We calculated the volume per atom and density of 19 crystals that contain boron with SevenNet-l3i5, using SevenNet 0.13.0, and list them in the following table.

| crystal | structure | volume per atom (Å³) | density (g/cm³) |
|---|---|---|---|
| UReB4 | Cmmm | 10.29 | 12.6 |
| Fe2WB3 | Cmcm | 8.98 | 10.1 |
| HfNbB4 | Immm | 9.65 | 9.0 |
| Fe3Ni5B4 | Pm | 8.85 | 7.9 |
| CoB | Cmcm | 7.75 | 7.5 |
| MnCoNi2B4 | Pm | 8.13 | 7.0 |
| NbB2 | P6/mmm | 9.38 | 6.8 |
| CrB | Cmcm | 8.38 | 6.2 |
| GaB2AsN2 | P3m1 | 10.32 | 5.2 |
| YB2 | P6/mmm | 12.17 | 5.0 |
| B2SbP | P3m1 | 14.55 | 5.0 |
| AlBSb2 | P3m1 | 24.17 | 4.8 |
| Na3Ta2NbB2O12 | Amm2 | 13.07 | 4.7 |
| LaSc2BO6 | R32 | 12.14 | 4.6 |
| BaB6 | Pm-3m | 11.19 | 4.3 |
| Ba2CdB6O12 | R-3 | 12.84 | 4.0 |
| KInBP2HO9 | P-1 | 12.61 | 3.3 |
| KBe2BO3F2 | R32 | 12.43 | 2.3 |
| Mg6Si2B | P-62m | 17.97 | 2.2 |

Values of density range from 2.2 g/cm³ for Mg6Si2B to 12.6 g/cm³ for UReB4. A higher density mostly goes with a smaller volume per atom, though not in every case. Compared with KBe2BO3F2, AlBSb2 has a higher density (4.8 g/cm³ versus 2.3 g/cm³) and yet a larger volume per atom (24.17 Å³ versus 12.43 Å³). Density is mean atomic mass over volume per atom, so the larger volume per atom of AlBSb2 is more than offset by its heavier atoms (70.33 u against 17.10 u). For this reason AlBSb2 is denser than KBe2BO3F2. For the 5 crystals that contain oxygen, the mean density comes to 3.8 g/cm³. The other crystals average 6.7 g/cm³.